**Calculated band gaps for crystals that contain lead**

This report covers 10 crystals that contain lead. Their band gaps were obtained from revPBE calculations carried out with FLEUR. We did not relax the structures with the same method. They had been relaxed with PBE before these calculations. We list the mean atomic mass as well, but it is fixed by the formula and not computed in these runs.

| crystal | band gap (eV) | mean atomic mass (u) |
|---|---|---|
| Ag5Pb2O6 (P-31m) | 0.00 | 80.7 |
| Hf4ZnPbC2 (P-6m2) | 0.00 | 126.3 |
| Ti4ZnPbC2 (P-6m2) | 0.00 | 61.0 |
| MnCo2RuPb2 (P-3m1) | 0.00 | 114.7 |
| Pb2SeS (R-3m) | 0.52 | 131.4 |
| PbS (rock salt) | 0.55 | 119.6 |
| Pb2TeSe (R-3m) | 0.67 | 155.2 |
| Pb2TeS (R-3m) | 0.69 | 143.5 |
| ScTaPb2O6 (Fm-3m) | 2.66 | 73.6 |
| BaZr2PbO6 (P4/mmm) | 3.31 | 62.3 |

In this table the band gap and the mean atomic mass show no clear relation to each other. Of the crystals in the table, 3 contain oxygen. Their mean band gap is 1.99 eV, while the others have a mean of 0.35 eV. As a rule, revPBE underestimates band gaps compared with measurement. A word of caution: whether each of these crystals can be made is not something these calculations show. Some exist only on paper.